In this example, VASP and PBE were used to calculate the density, volume per atom and formation energy for 9 crystals of space group C2/m that contain sulfur, and the results are collected in the table below. Measured volumes are usually slightly smaller than those from PBE, so the calculated densities are slightly too low.

```
crystal     density (g/cm³)  volume per atom (Å³)  formation energy (eV/atom)
BaSc2ZrS4               4.1                  22.4                       -1.71
ZrHfNb2S8               4.6                  21.6                       -1.25
HfTiSn2S8               4.3                  23.3                       -0.83
Cd6Se5S                 6.6                  23.2                       -0.47
Co2NiSn2S2              7.0                  16.1                       -0.34
Ni3Bi2S2                8.3                  18.7                       -0.30
Pb2AsPS6                5.5                  21.6                       -0.04
Ge2Te2SeS               5.3                  26.5                       -0.03
AgAu3S2                 9.2                  23.1                        0.09
```

As a general pattern, the density tends to be higher where the formation energy is higher. Some crystals may not follow it. Looking closely, Ge2Te2SeS and Co2NiSn2S2 do not fit the pattern. The formation energy is -0.03 eV/atom for Ge2Te2SeS and -0.34 eV/atom for Co2NiSn2S2, while the density is 5.3 g/cm³ for Ge2Te2SeS and 7.0 g/cm³ for Co2NiSn2S2, so the density of Ge2Te2SeS is lower. Among these crystals, AgAu3S2 has the highest formation energy (0.09 eV/atom). The lowest value, -1.71 eV/atom, is found for BaSc2ZrS4.